Point defects in crystals that contain silicon compared by change in volume per atom, distance to the site's neighbours and substitution energy

SevenNet 0.13.0 calculations with SevenNet-l3i5 give the change in volume per atom, distance to the site's neighbours and substitution energy of the 8 point defects in crystals that contain silicon listed here.

| crystal | crystal structure | defect | change in volume (%) | mean distance to neighbours (Å) | substitution energy (eV) |
|---|---|---|---|---|---|
| Si5GeN8 | Pm | O-doped, cell of 28 atoms | 0.08 | 1.830 | -0.846 |
| Si3N4 | P6_3/m | Ag-doped, cell of 42 atoms | 2.60 | 2.024 | 8.780 |
| Si4SnC5 | P3m1 | As-doped, cell of 40 atoms | 2.97 | 2.273 | 1.015 |
| Li2Si | R-3m | As-doped, cell of 24 atoms | 0.63 | 2.355 | -1.157 |
| Si7Ge5 | P3m1 | P-doped, cell of 36 atoms | 0.10 | 2.447 | 0.312 |
| SrSi2 | P4_332 | Al-doped, cell of 24 atoms | 1.06 | 2.491 | 0.078 |
| Si3Ge4Sn | P-43m | Al-doped, cell of 32 atoms | -0.99 | 2.513 | -0.130 |
| Si7Ge | R-3m | Sb-doped, +0.8% biaxial strain in the (0001) plane, cell of 32 atoms | 1.28 | 2.802 | 0.078 |

Where the substitution energy is higher, the change in volume per atom is usually larger too. An exception is Al-doped Si3Ge4Sn: its substitution energy is higher than that of As-doped Li2Si (-0.130 eV against -1.157 eV), yet its change in volume per atom is smaller (-0.99 % against 0.63 %).